**Crystals that contain tin, calculated mean nearest-neighbour distance, formation energy and density**

The table lists the mean nearest-neighbour distance, formation energy and density of 12 crystals that contain tin, calculated with PBE+D3(BJ) in VASP. The column of mean atomic mass follows from composition alone.

| crystal | mean nearest-neighbour distance (Å) | formation energy (eV/atom) | density (g/cm³) | mean atomic mass (u) |
|---|---|---|---|---|
| Sn2Te2SeS (Cm) | 2.7679 | -0.2428 | 6.162 | 101 |
| Sn4Te3S5 (Pm) | 2.6907 | -0.3256 | 5.486 | 85 |
| TiSn3Se8 (P-3m1) | 2.6844 | -0.5258 | 5.869 | 86 |
| SnSeS (Cc) | 2.4725 | -0.3470 | 4.517 | 77 |
| GeSn3Se8 (P2/m) | 2.6718 | -0.2996 | 5.933 | 88 |
| PtSnSe4 (P2/m) | 2.5670 | -0.3872 | 7.751 | 105 |
| GeSnSe4 (C2/m) | 2.6115 | -0.2418 | 5.866 | 85 |
| TiSnSe2S2 (Cm) | 2.5061 | -0.7833 | 4.825 | 65 |
| GeSnSbP (R3m) | 2.6006 | 0.2370 | 4.808 | 86 |
| HfSnTe2Se2 (Pm) | 2.7438 | -0.6192 | 6.898 | 118 |
| MgZnSn2O4 (I4mm) | 2.0634 | -1.4781 | 4.788 | 49 |
| Sn2TeSe2S (P-3m1) | 2.7775 | -0.1711 | 5.964 | 93 |

Where the mean atomic mass is higher, the mean nearest-neighbour distance is usually larger as well. The tendency does not hold for PtSnSe4 and Sn4Te3S5. Although PtSnSe4 has the higher mean atomic mass, 105 u compared with 85 u, its mean nearest-neighbour distance of 2.5670 Å is smaller than the 2.6907 Å of Sn4Te3S5. Sn2TeSe2S shows the largest mean nearest-neighbour distance, 2.7775 Å, while MgZnSn2O4 shows the smallest mean nearest-neighbour distance, 2.0634 Å.